**Data on crystals of space group Pm that contain carbon: formation energy and mean nearest-neighbour distance**

The table lists the formation energy and mean nearest-neighbour distance of 16 crystals of space group Pm that contain carbon, calculated with PBEsol in VASP 6.6.1.

| crystal | formation energy (eV/atom) | mean nearest-neighbour distance (Å) |
|---|---|---|
| Ga4In3TlC6 | 0.90 | 2.05 |
| GePb2C | 0.60 | 2.27 |
| Si5C7 | 0.42 | 1.73 |
| Si5Ge5C2 | 0.36 | 2.17 |
| Si4GeC | 0.36 | 2.11 |
| Si2Ge3SnPbC | 0.31 | 2.23 |
| Si4GeSn2C | 0.29 | 2.20 |
| Si5Ge4PbC2 | 0.27 | 2.16 |
| Si7Ge3PbC5 | 0.25 | 2.04 |
| Si8GeC7 | -0.03 | 1.91 |
| HfTa2Mo3C6 | -0.37 | 2.17 |
| Ta5Nb2WC6 | -0.52 | 2.17 |
| Ta2VCN2 | -0.89 | 2.06 |
| Ti4NbRuC3N3 | -1.01 | 2.09 |
| WSiC2O8 | -1.23 | 1.48 |
| ZrHfCN | -1.53 | 2.27 |

Sorting the crystals by formation energy reveals no clear pattern in the mean nearest-neighbour distance.